Single layers: ionisation energy, electron affinity and minimum direct gap

For 12 single layers, the ionisation energy, electron affinity and minimum direct gap were calculated with SCAN in VASP. The results are listed in the table below.

```
crystal,ionisation energy (eV),electron affinity (eV),minimum direct gap (eV)
PtS2,6.7,4.452,2.34
Bi2Se3,6.2,5.060,1.45
MoS2,6.1,4.396,1.80
PtSe2,5.9,4.219,1.91
PtSnSe4,5.7,4.557,1.61
Sc2Te2Se,5.7,4.603,1.44
SnO,5.7,3.196,2.56
CaAl2S4,5.6,3.272,2.33
MgAl2S4,5.6,3.028,2.87
GaTe,5.5,3.758,2.11
BeAl2S4,5.4,3.159,2.49
ZnAl2S4,5.3,3.327,2.17
```

No crystal in the table exceeds the ionisation energy of PtS2, which is 6.7 eV, and none falls below that of ZnAl2S4, which is 5.3 eV. As a rule, a larger electron affinity goes with a higher ionisation energy, though not in every case. Compare ZnAl2S4 (electron affinity 3.327 eV, ionisation energy 5.3 eV) with MgAl2S4 (electron affinity 3.028 eV, ionisation energy 5.6 eV). The electron affinity is larger for ZnAl2S4, but the ionisation energy is lower, contrary to the tendency. Likewise, Sc2Te2Se has a larger electron affinity than MoS2 (4.603 eV versus 4.396 eV), while the ionisation energy of Sc2Te2Se is lower (5.7 eV versus 6.1 eV).